Lattice parameter a and elastic constant C12 of crystals with the fcc structure

The table lists the lattice parameter a and elastic constant C12 of 15 crystals with the fcc structure. All values were calculated with AM05 in VASP 6.6.1.

| crystal | a (Å) | C12 (GPa) |
|---|---|---|
| Ir | 3.8242 | 262.9 |
| Ru | 3.7605 | 259.1 |
| Pt | 3.9067 | 256.2 |
| Fe | 3.4005 | 241.3 |
| Rh | 3.7713 | 210.7 |
| Ni | 3.4585 | 182.8 |
| Pd | 3.8687 | 181.2 |
| Au | 4.0746 | 164.6 |
| Cu | 3.5659 | 142.5 |
| Ag | 4.0527 | 102.4 |
| Al | 4.0067 | 66.3 |
| Ga | 4.1258 | 61.3 |
| Sn | 4.7241 | 55.4 |
| Ca | 5.4883 | 15.2 |
| K | 6.6705 | 3.2 |

Crystals with a higher elastic constant C12 mostly have a smaller lattice parameter a. The tendency has exceptions. Pt has a higher elastic constant C12 than Cu, at 256.2 GPa against 142.5 GPa. Yet its lattice parameter a is larger, at 3.9067 Å against 3.5659 Å. Likewise, Ir has a higher elastic constant C12 than Ni, at 262.9 GPa compared with 182.8 GPa. Its lattice parameter a of 3.8242 Å is nevertheless larger than the 3.4585 Å of Ni. Of all entries, Ir shows the highest elastic constant C12 (262.9 GPa). The lowest elastic constant C12 belongs to K (3.2 GPa).